# Shear modulus, Debye temperature and mean nearest-neighbour distance across crystals of space group Cm that contain oxygen

What the table holds is the shear modulus, Debye temperature and mean nearest-neighbour distance of 10 crystals of space group Cm that contain oxygen, and every value comes from a CHGNet 0.3.0 calculation run in the chgnet package.

| crystal | shear modulus (GPa) | elastic Debye temperature (K) | mean nearest-neighbour distance (Å) |
|---|---|---|---|
| ZnCdO2 | 24.8 | 280.68 | 2.071 |
| Ta3SbN4O4 | 46.2 | 339.89 | 1.955 |
| CdCo2O3 | 18.4 | 254.68 | 2.022 |
| Hf2TiNbO8 | 27.4 | 294.66 | 1.960 |
| W3MoO12 | 45.0 | 376.27 | 1.844 |
| MgMnSO | 33.0 | 411.35 | 2.269 |
| MgCdCo4O6 | 20.9 | 292.57 | 2.009 |
| MgCdCu4O6 | 8.2 | 180.56 | 1.981 |
| ZnCoO2 | 24.3 | 312.93 | 1.999 |
| Ca2Fe2BrClO4 | 18.6 | 295.17 | 2.223 |

Nothing in the table has a Debye temperature above that of MgMnSO, 411.35 K, or below that of MgCdCu4O6, 180.56 K. Broadly, crystals with a higher shear modulus also have a higher Debye temperature, though not every pair follows this. Not every pair fits. With 24.8 GPa, ZnCdO2 has a higher shear modulus than Ca2Fe2BrClO4 (18.6 GPa), and still its Debye temperature of 280.68 K is lower than that of Ca2Fe2BrClO4, 295.17 K. On average, the 4 crystals that contain cadmium come to a Debye temperature of 252.12 K, while the remaining crystals average 338.38 K.